# Calculated maximum gap near the Fermi level, maximum atomic spin moment and change in volume per atom of carbon-doped crystals

Listed here are 16 carbon-doped crystals with their maximum gap near the Fermi level, maximum atomic spin moment and change in volume per atom, all calculated with PBE using VASP.

\begin{tabular}{lrrrrr}
\hline
crystal & crystal structure & defect & max. gap near the Fermi level (eV) & max. spin moment of an atom (μB) & change in volume (\%) \\
\hline
AlIn2N3 & P3m1 & C-doped, cell of 36 atoms & 0.3 & 0.22 & 0.749 \\
YScGaN3 & P3m1 & C-doped, cell of 24 atoms & 0.3 & 0.25 & 0.987 \\
Ca3PCl3 & Pm-3m & C-doped, cell of 28 atoms & 1.4 & 0.28 & -3.045 \\
AlN & wurtzite & C-doped, cell of 36 atoms & 3.2 & 0.28 & 0.989 \\
YAl3N4 & P3m1 & C-doped, cell of 32 atoms & 1.5 & 0.28 & 1.147 \\
Al5GaN6 & P31m & C-doped, cell of 36 atoms & 2.9 & 0.28 & 0.958 \\
GaAl3N4 & Pm & C-doped, cell of 32 atoms & 2.7 & 0.28 & 1.058 \\
HfSi2N4 & Cc & C-doped, cell of 28 atoms & 1.0 & 0.29 & 1.236 \\
BaSi6N8 & Imm2 & C-doped, cell of 30 atoms & 2.0 & 0.34 & 0.917 \\
Si5GeN8 & I-4 & C-doped, cell of 28 atoms & 2.1 & 0.36 & 1.160 \\
Si3N4 & P6\_3/m & C-doped, cell of 42 atoms & 2.7 & 0.36 & 0.956 \\
Ge3N4 & I-43d & C-doped, cell of 28 atoms & 0.8 & 0.36 & 1.046 \\
Si3Ge3N8 & Pm & C-doped, cell of 28 atoms & 2.1 & 0.37 & 1.151 \\
GeSn2N4 & Pm & C-doped, cell of 28 atoms & 0.3 & 0.39 & 2.123 \\
Zr3Ge3N8 & R3 & C-doped, cell of 28 atoms & 0.7 & 0.40 & 1.551 \\
SiGe3N4O2 & P1 & C-doped, cell of 30 atoms & 1.6 & 0.40 & 1.203 \\
\hline
\end{tabular}

The changes in volume per atom and maximum atomic spin moments broadly rise together: crystals with a larger change in volume per atom mostly show a larger maximum atomic spin moment. The tendency does not hold for C-doped YAl3N4 and C-doped Si3N4. Here the crystal with the larger change in volume per atom, C-doped YAl3N4 (1.147 % against 0.956 %), has the smaller maximum atomic spin moment (0.28 μB against 0.36 μB). C-doped AlN and C-doped BaSi6N8 likewise break the trend. The change in volume per atom of C-doped AlN is larger, at 0.989 % compared with 0.917 %, whereas its maximum atomic spin moment is smaller: 0.28 μB against 0.34 μB for C-doped BaSi6N8. The largest change in volume per atom in the table belongs to C-doped GeSn2N4, at 2.123 %, and the smallest to C-doped Ca3PCl3, at -3.045 %.